We calculated the longitudinal speed of sound, Fermi velocity and elastic constant C11 of 6 crystals that contain selenium at the LDA level with SIESTA. The values are listed in the table below.

```
crystal  structure  longitudinal speed of sound (km/s)  mean Fermi velocity (×10⁵ m/s)  C11 (GPa)
YSe      rock salt                                4.84                            8.86      239.8
ZnSe     rock salt                                4.96                            5.04      175.2
HgSe     rock salt                                3.52                            6.63      162.4
HgCdSe2     P4/mmm                                3.78                            5.79      124.3
ZnGeSe        P3m1                                4.32                            8.27      112.8
CdGeSe        P3m1                                3.76                            7.16       96.0
```

YSe shows the highest Fermi velocity of all entries, 8.86 ×10⁵ m/s. At the other end of the range lies ZnSe, with 5.04 ×10⁵ m/s. No clear relation between the Fermi velocity and the longitudinal speed of sound is apparent in this table.